Crystals of two elements compared by refractive index at 193 nm and bulk modulus

Below are 9 crystals of two elements with their refractive index at 193 nm and bulk modulus, all computed at the PBEsol level using GPAW.

```
crystal            refractive index at 193 nm  bulk modulus (GPa)
CaH2 (fluorite)                          1.90                46.9
PbSe (rock salt)                         1.07                53.9
Ta2O5 (C2/m)                             1.85                66.7
GaAs (wurtzite)                          1.02                70.7
BP (zinc blende)                         2.58               170.1
AlRu (CsCl type)                         2.76               219.1
MoSi2 (P6_222)                           2.11               220.4
SiC (zinc blende)                        4.62               221.9
FeSi (P2_13)                             2.99               238.3
```

As the bulk modulus rises, the refractive index at 193 nm mostly rises too, though not in every case. Compare GaAs and CaH2: GaAs has the higher bulk modulus, 70.7 GPa against 46.9 GPa, yet its refractive index at 193 nm of 1.02 is lower than the 1.90 found for CaH2.